### Crystals of space group P3m1: lattice thermal conductivity at 300 K and minimum optical phonon frequency

The table below lists the lattice thermal conductivity at 300 K and minimum optical phonon frequency of 8 crystals of space group P3m1, calculated with PBEsol in VASP 6.6.1.

```
crystal     lattice thermal conductivity at 300 K (W/(m K))  min. optical phonon at Γ (cm⁻¹)
Al3InN4                                                  93                             94.0
InCuSe2                                                   5                             28.4
B3SbAsP                                                 160                            101.4
Zn2BeTeSe2                                               18                             50.6
Mg2TeSe                                                   8                             45.3
MgBeCdS3                                                  6                             41.2
AlIn2SbP2                                                28                             35.0
Al2GaN3                                                 131                            144.6
```

Crystals with a higher minimum optical phonon frequency tend to have a higher lattice thermal conductivity at 300 K as well, although the relation is not strict. The tendency does not hold for Mg2TeSe and AlIn2SbP2. The minimum optical phonon frequency is 45.3 cm⁻¹ for Mg2TeSe and 35.0 cm⁻¹ for AlIn2SbP2, but the lattice thermal conductivity at 300 K of Mg2TeSe, 8 W/(m K), is lower than the 28 W/(m K) of AlIn2SbP2.